Calculations with LDA in VASP 6.6.1 supply the work function and density of states near the Fermi level of 11 films that contain carbon, and the table collects the results. Before these calculations, the crystal structures had been relaxed with a different method, namely PBE.

| crystal | crystal structure | film | work function (eV) | DOS within 0.2 eV of the Fermi level (states/eV per atom) |
|---|---|---|---|---|
| Y2C(11-20) | R-3m | 3.6 Å | 2.855 | 0.96 |
| Nb2C(11-20) | CdI2 type | 12.5 Å | 3.688 | 0.57 |
| Ta2VC3(001) | Immm | 18.6 Å | 4.413 | 0.54 |
| Hf2CO(10-10) | R-3m | 5.6 Å | 4.296 | 0.52 |
| Si5Ge3C2(100) | I-4m2 | 5.4 Å | 5.192 | 0.41 |
| TiC(110) | rock salt | 9.2 Å | 4.113 | 0.40 |
| NbC(001) | rock salt | 13.4 Å | 4.024 | 0.35 |
| LaC2(110) | I4/mmm | 14.0 Å | 2.777 | 0.33 |
| HfTi2CN2(110) | I4/mmm | 8.9 Å | 3.433 | 0.32 |
| ZrTiC2(110) | P4/mmm | 6.8 Å | 4.339 | 0.28 |
| ZrTaC2(110) | P4/mmm | 9.2 Å | 3.814 | 0.23 |

For this set of crystals, the density of states near the Fermi level and the work function vary largely independently of one another. Si5Ge3C2(100) stands out with a work function of 5.192 eV, the largest in the table, while the work function of LaC2(110), at 2.777 eV, is the smallest.